## Results for crystals of space group P4/mmm that contain chlorine: formation energy, volume per atom and band gap

This table contains calculated values of formation energy, volume per atom and band gap for 11 crystals of space group P4/mmm that contain chlorine. The calculations used PBE and were carried out in VASP 6.6.1.

```
crystal    formation energy (eV/atom)  volume per atom (Å³)  band gap (eV)
NaLiCl2                         -1.80                  20.4          5.428
CsSrBrCl2                       -2.25                  39.6          4.635
Li6Se2ICl                       -1.24                  23.0          3.333
Na6IClO2                        -1.38                  20.0          1.982
Ag2ClF                          -0.68                  18.9          0.337
NaCuCl2                         -0.99                  19.5          0.260
Pb2SbCl                         -0.32                  32.5          0.000
MgVPCl                          -0.47                  17.7          0.000
Mg2SnPCl3                       -1.02                  23.8          0.000
NaAuCl2                         -0.83                  22.3          0.000
K5NCl2                          -0.65                  32.5          0.000
```

Crystals with a larger band gap mostly have a lower formation energy. Ag2ClF and Mg2SnPCl3 deviate from this tendency. Ag2ClF has the larger band gap of the two (0.337 eV against 0.000 eV), yet its formation energy is higher than that of Mg2SnPCl3 (-0.68 eV/atom against -1.02 eV/atom).